Crystals that contain oxygen: elastic constant C44, minimum optical phonon frequency, volume per atom and elastic constant C33

This table lists the elastic constant C44, minimum optical phonon frequency, volume per atom and elastic constant C33 of 19 crystals that contain oxygen. All values were calculated with PET-MAD-S 1.6 in UPET 0.3.1.

```
crystal    structure  C44 (GPa)  min. optical phonon at Γ (cm⁻¹)  volume per atom (Å³)  C33 (GPa)
Ba3PtO4       I4/mmm        6.6                           -29.31                18.142        121
NaInW2O8         I-4       16.1                            76.13                11.965        135
VAlSn2O8         I-4       19.1                           111.57                10.279        234
BaW2PbO8         I-4       21.3                            37.43                15.882         86
ZrO2        P4_2/nmc       24.8                            68.07                11.308        292
Ti2N2O        I4/mmm       29.1                           197.70                14.150        275
Cd2WGeO6          R3       31.6                            91.23                12.783        153
Li2WPbO6        P4/m       33.4                          -285.28                12.002        400
ZnSiO3           R-3       35.9                           149.66                 8.948        337
LiNbO3           R3c       53.7                           158.82                10.538        224
IrWO6         P4/mmm       65.9                          -112.49                13.441        568
ZrGeO4        I4_1/a       77.0                           164.53                10.465        318
Li2ZrWO6          R3       81.8                           156.75                10.667        238
NbInSi2O8      I-4m2       92.7                           129.09                10.626        474
Li2WSiO6        P4/m      108.8                          -206.74                 9.445        474
Sr2VGaO6      P4/mmm      116.0                          -339.23                11.491        256
Li2VSbO6         R-3      120.7                           150.27                 9.693        301
AlGaSeO6     P-42_1m      138.8                           151.80                 9.241        500
SiO2        P4_2/mnm      256.1                           233.22                 7.792        723
```

SiO2 has the highest elastic constant C44 in the table, at 256.1 GPa. The lowest elastic constant C44 belongs to Ba3PtO4, at 6.6 GPa. Across the table, a higher elastic constant C44 tends to go with a higher elastic constant C33. Sr2VGaO6 and Li2WPbO6 are an example where the tendency fails: the elastic constant C44 of Sr2VGaO6 is higher (116.0 GPa against 33.4 GPa), and still its elastic constant C33, 256 GPa, is lower than the 400 GPa found for Li2WPbO6. Likewise, the elastic constant C44 of Li2VSbO6 (120.7 GPa) is higher than the elastic constant C44 of IrWO6 (65.9 GPa), whereas the elastic constant C33 of Li2VSbO6 (301 GPa) is lower than that of IrWO6 (568 GPa). The 4 crystals that contain silicon have a mean elastic constant C44 of 123.4 GPa. The others have a mean of 55.7 GPa.

Negative entries in the phonon frequency table are how we record imaginary frequencies. An imaginary frequency means the structure is not stable in this form. Not every crystal here is known to be makeable. These calculations cannot show that, and some of the entries exist only on paper.